This table lists the maximum zone-centre phonon frequency without LO shift, density and band gap of 9 crystals that contain fluorine, as calculated with rVV10 in the unnamed plane-wave code.

```
crystal         structure  max. phonon at Γ, no LO shift (cm⁻¹)  density (g/cm³)  band gap (eV)
SnBr2F2              Cmmm                                397.42              3.7           0.85
PaRbF6               Cmme                                539.83              4.7           3.90
C5F4               P2_1/c                               1627.83              2.1           2.90
BiTeF              P6_3mc                                202.11              7.1           0.88
H7C14N2F              P-1                               3127.93              1.5           0.17
Sn4NClF4               Cm                                643.74              4.5           1.73
H2SeC10O2F4           P-1                               3192.17              2.3           2.53
PH20C20S12O4F6        P-1                               3086.06              1.9           0.00
H3CF               P2_1/c                               3089.75              1.3           6.68
```

Maximum zone-centre phonon frequency without LO shift shows no clear dependence on band gap here. With 6.68 eV, H3CF has the largest band gap listed, while PH20C20S12O4F6 has the smallest at 0.00 eV.

Calculations of this kind do not show whether all of these crystals can be made, and some of them exist only on paper.